The mean nearest-neighbour distance and bulk modulus shown for these 8 crystals that contain indium are calculated values, obtained with PBEsol in VASP.

| crystal | structure | mean nearest-neighbour distance (Å) | bulk modulus (GPa) |
|---|---|---|---|
| YSc3InN5 | Imm2 | 2.2546 | 194 |
| InCdPS | R3m | 2.5225 | 64 |
| InTlS2 | R-3m | 2.7689 | 55 |
| In4Cu | Ccce | 2.7189 | 54 |
| In3Sb | Fm-3m | 3.2355 | 48 |
| In5Sb3As2 | R3m | 2.7202 | 47 |
| AlIn2Sb3 | P3m1 | 2.7418 | 46 |
| InTe | P6_3/mmc | 3.0299 | 32 |

A higher bulk modulus generally goes with a smaller mean nearest-neighbour distance here, although individual crystals may not follow it. The rule does not hold for every pair. InTlS2 has a higher bulk modulus than In5Sb3As2 (55 GPa against 47 GPa), yet a larger mean nearest-neighbour distance (2.7689 Å against 2.7202 Å). Comparing In3Sb with AlIn2Sb3 gives one more exception. The higher bulk modulus belongs to In3Sb, at 48 GPa against 46 GPa, but its mean nearest-neighbour distance of 3.2355 Å is still larger than the 2.7418 Å of AlIn2Sb3. Across the table, bulk moduli run from 32 GPa for InTe to 194 GPa for YSc3InN5.